### Density, mean nearest-neighbour distance, density of states near the Fermi level and Fermi velocity of crystals with the Heusler structure that contain silver: calculated values

The density, mean nearest-neighbour distance, density of states near the Fermi level and Fermi velocity of 10 crystals with the Heusler structure that contain silver are given below. These values come from calculations with LDA in GPAW.

| crystal | density (g/cm³) | mean nearest-neighbour distance (Å) | DOS within 0.2 eV of the Fermi level (states/eV per atom) | mean Fermi velocity (×10⁵ m/s) |
|---|---|---|---|---|
| YCdAg2 | 8.941 | 2.930 | 0.65 | 5.3 |
| ScInAg2 | 8.709 | 2.854 | 0.38 | 6.3 |
| MgInAg2 | 8.404 | 2.834 | 0.20 | 14.0 |
| Li2AgBi | 7.952 | 2.820 | 0.30 | 7.6 |
| LiAg2Sn | 8.391 | 2.799 | 0.22 | 12.5 |
| Li2AgSb | 6.248 | 2.760 | 0.29 | 6.8 |
| MgAlAg2 | 6.928 | 2.749 | 0.21 | 13.0 |
| Li2AgSn | 6.330 | 2.736 | 0.27 | 11.1 |
| Al2NiAg | 6.861 | 2.588 | 0.23 | 10.7 |
| Li2AgPd | 7.236 | 2.572 | 0.23 | 9.3 |

Of all the crystals, YCdAg2 has the largest mean nearest-neighbour distance, with 2.930 Å. At the other end stands Li2AgPd, with 2.572 Å. The mean nearest-neighbour distance and the density go roughly hand in hand here. A larger mean nearest-neighbour distance generally comes with a higher density. An example against the trend is Li2AgSb compared with Li2AgPd. With 2.760 Å against 2.572 Å, Li2AgSb has the larger mean nearest-neighbour distance. Its density, however, is lower: 6.248 g/cm³ against 7.236 g/cm³.